Table of lattice parameter a and bulk modulus for crystals of space group P-4m2

Listed here are 6 crystals of space group P-4m2 with their lattice parameter a and bulk modulus, all calculated with SG4 using VASP 6.6.1.

| crystal | a (Å) | bulk modulus (GPa) |
|---|---|---|
| Hg2SeS | 4.2519 | 54.63 |
| In2SbAs | 4.4569 | 48.76 |
| Ga3CuP2Se2 | 3.8681 | 77.95 |
| AlAgTe2 | 4.3017 | 50.29 |
| Ga3CuP2S2 | 3.7846 | 86.69 |
| Ga3CuP2Te2 | 4.0063 | 69.93 |

Of the crystals listed, Ga3CuP2S2 has the highest bulk modulus (86.69 GPa) and In2SbAs the lowest bulk modulus (48.76 GPa). Without a single exception, the sequence by lattice parameter a is that by bulk modulus turned round. The mean bulk modulus is 78.19 GPa for the 3 crystals that contain gallium and 51.23 GPa for the remainder.